For 6 crystals of space group Cm, the formation energy and band gap were calculated with PBEsol, using VASP 6.6.1, and are collected in the table.

```
crystal	formation energy (eV/atom)	band gap (eV)
Al7GaN8	-1.41	3.761
YSc3Si6N8O6	-2.11	2.453
Al2InAs2P	-0.38	1.199
Mg2CdHgTe4	-0.53	0.952
Si11Ge3C2	0.21	0.000
Au4Pb2SbAsP2	0.01	0.000
```

Where the formation energy is higher, the band gap is usually smaller. One exception is given by Al7GaN8 and YSc3Si6N8O6, with values of formation energy of -1.41 eV/atom and -2.11 eV/atom and values of band gap of 3.761 eV and 2.453 eV. Here the crystal with the higher formation energy, Al7GaN8, has the larger band gap.